Calculation results for crystals that contain oxygen, minimum direct gap and effective electron mass

The table covers 20 crystals that contain oxygen. Its columns give the minimum direct gap and effective electron mass. Every value comes from a calculation with vdW-DF2 in SIESTA 5.4.2. All structures had first been relaxed with PBEsol. Calculations of this kind do not show whether all these crystals can be made. Some exist only on paper.

| crystal | minimum direct gap (eV) | electron mass (mₑ) |
|---|---|---|
| Si2CO6 (C222) | 6.092 | 0.74 |
| CaCdS2O8 (Amm2) | 4.091 | 0.52 |
| LaLuO3 (R-3c) | 4.044 | 4.18 |
| TaInO4 (P2/c) | 3.791 | 1.03 |
| SrZr2PbO6 (Amm2) | 3.769 | 1.23 |
| HfTiO4 (Pmn2_1) | 3.510 | 1.05 |
| CaZnO2 (Pmmn) | 3.281 | 0.33 |
| ScAlIn2O6 (R3) | 3.132 | 0.35 |
| Lu2Ti2O7 (Fd-3m) | 2.704 | 1.08 |
| SnSiO4 (I4_1md) | 2.369 | 0.30 |
| HfSiGe2O8 (C2/m) | 2.206 | 0.35 |
| Ba3ZrTi2O9 (P4mm) | 2.073 | 0.69 |
| SrSn2PbO6 (I-42m) | 1.869 | 0.42 |
| MgSnO3 (Pca2_1) | 1.760 | 0.26 |
| Sr2TiPbO6 (I4/m) | 1.648 | 0.38 |
| TiSiO4 (I4_1md) | 1.556 | 2.01 |
| SiSn3O8 (R-3) | 1.250 | 0.17 |
| ZnSnO3 (Pca2_1) | 0.855 | 0.15 |
| TiWO5 (Pmc2_1) | 0.707 | 0.96 |
| Li2FeO3 (Cmc2_1) | 0.426 | 4.29 |

Si2CO6 has the largest minimum direct gap in the table, at 6.092 eV. Li2FeO3 has the smallest, at 0.426 eV. Sorting by the minimum direct gap does not sort the effective electron mass in any clear way.

5 crystals in the table contain tin. Their mean minimum direct gap is 1.621 eV. The others average 2.869 eV. CaCdS2O8 and LaLuO3 have nearly the same minimum direct gap, 4.091 eV and 4.044 eV. Their effective electron mass differs clearly, 0.52 mₑ against 4.18 mₑ.